Table of electron affinity, band gap and ionisation energy for films with (110) faces

Each of the 12 films with (110) faces in this table has its electron affinity, band gap and ionisation energy given, calculated with HSE06@PBE in GPAW 26.7.0. The geometries come from an earlier relaxation with PBE, not from the method used for the values.

| crystal | crystal structure | film | electron affinity (eV) | band gap (eV) | ionisation energy (eV) |
|---|---|---|---|---|---|
| K2BrCl(110) | P4/mmm | 9.8 Å | 1.291 | 5.72 | 7.0 |
| LiCl(110) | rock salt | 14.6 Å | 1.362 | 6.43 | 7.8 |
| SnC(110) | zinc blende | 7.2 Å, H-capped | 2.183 | 2.86 | 5.0 |
| Ba3ZnP2S(110) | P4/mmm | 6.6 Å | 2.305 | 1.50 | 3.8 |
| BaTe(110) | rock salt | 22.6 Å | 2.446 | 2.00 | 4.4 |
| MgSiN2(110) | I-42d | 4.9 Å | 2.728 | 3.20 | 5.9 |
| AlN(110) | zinc blende | 6.2 Å | 2.975 | 3.71 | 6.7 |
| MgSnAs2(110) | I-42d | 4.3 Å | 3.951 | 1.87 | 5.8 |
| Ga3Sb2As(110) | – | 13 Å, As at the surface | 4.049 | 0.81 | 4.9 |
| AlP(110) | zinc blende | 11.7 Å | 4.185 | 2.01 | 6.2 |
| InAs(110) | – | 13 Å, As at the surface | 4.286 | 0.90 | 5.2 |
| GaInN2(110) | I-42d | 5.1 Å | 4.570 | 1.49 | 6.1 |

Crystals with a larger electron affinity mostly have a smaller band gap. Compare AlN(110) and Ba3ZnP2S(110). The electron affinity of AlN(110) is larger, 2.975 eV against 2.305 eV, but its band gap is larger: 3.71 eV against 1.50 eV.

The electron affinity ranges from 1.291 eV for K2BrCl(110) up to 4.570 eV for GaInN2(110). Averaged over the 3 crystals that contain arsenic, the electron affinity is 4.095 eV. Over the remaining ones it is 2.672 eV.